# Estimated Vickers hardness and transverse speed of sound for a set of crystals that contain gallium

Using SevenNet-0+D3(BJ) in SevenNet, we obtained the estimated Vickers hardness and transverse speed of sound of 13 crystals that contain gallium. The table shows them.

```
crystal,estimated Vickers hardness (GPa),transverse speed of sound (km/s)
GaIn4Sb3As2 (Cm),2.0,1.55
GaN (wurtzite),13.2,3.80
Al2Ga2SbAs3 (R3m),3.4,2.21
Al3GaB2P6 (Pm),5.3,3.48
Ga2BP3 (Pm),5.0,2.88
Al2GaB3N6 (Cm),17.0,5.27
AlGaInP3 (Cm),4.5,2.76
AlGaBP3 (Pm),5.3,3.27
Ga5As4P (R3m),4.1,2.31
AlGa4P5 (R3m),4.1,2.68
Al3Ga4As7 (C2),4.5,2.55
AlGaInN3 (Cc),12.5,3.81
Ga2In3Sb5 (C2),1.8,1.48
```

For transverse speed of sound, Al2GaB3N6 stands at the top with 5.27 km/s. Ga2In3Sb5 stands at the bottom with 1.48 km/s. The estimated Vickers hardness largely follows the transverse speed of sound. Crystals with a higher transverse speed of sound mostly show a higher estimated Vickers hardness. An exception is AlGa4P5. Its transverse speed of sound of 2.68 km/s is higher than the 2.55 km/s of Al3Ga4As7. Its estimated Vickers hardness of 4.1 GPa is lower than the 4.5 GPa of Al3Ga4As7. For the 3 crystals that contain nitrogen, the transverse speed of sound averages 4.29 km/s. The remaining crystals average 2.52 km/s.